Calculated minimum direct gap and effective hole mass of 16 crystals that contain oxygen (r2SCAN+rVV10, VASP). Before these calculations, each structure was relaxed with r2SCAN.

| crystal | structure | minimum direct gap (eV) | hole mass (mₑ) |
|---|---|---|---|
| K3LiO2 | Pn-3m | 1.96 | 4.071 |
| Ta2O5 | C2/c | 3.79 | 3.866 |
| Rb3LiO2 | Pn-3m | 1.36 | 3.214 |
| ScTaSiGeO8 | I-4m2 | 4.59 | 3.206 |
| Nb2O5 | Pmmn | 3.37 | 2.175 |
| Zr3GeO8 | Pmmm | 1.92 | 2.110 |
| Hf3GeO8 | Pmmm | 2.22 | 1.982 |
| TaVO5 | Pm | 1.67 | 1.974 |
| WSnO4 | Pnna | 1.29 | 1.807 |
| Ta2O5 | Pmm2 | 3.13 | 1.800 |
| KLaHf2O6 | Amm2 | 4.32 | 1.359 |
| VAg3O4 | C2/c | 1.42 | 1.254 |
| TiRuO3 | R3c | 0.64 | 1.087 |
| Hf2SnO6 | P-3m1 | 3.64 | 0.959 |
| ZrHf2O6 | P-3m1 | 4.17 | 0.709 |
| ZnGeO2 | R-3m | 0.89 | 0.662 |

The minimum direct gap does not follow the effective hole mass in any clear way here. For the 4 crystals that contain hafnium, the effective hole mass averages 1.252 mₑ. The remaining crystals average 2.269 mₑ.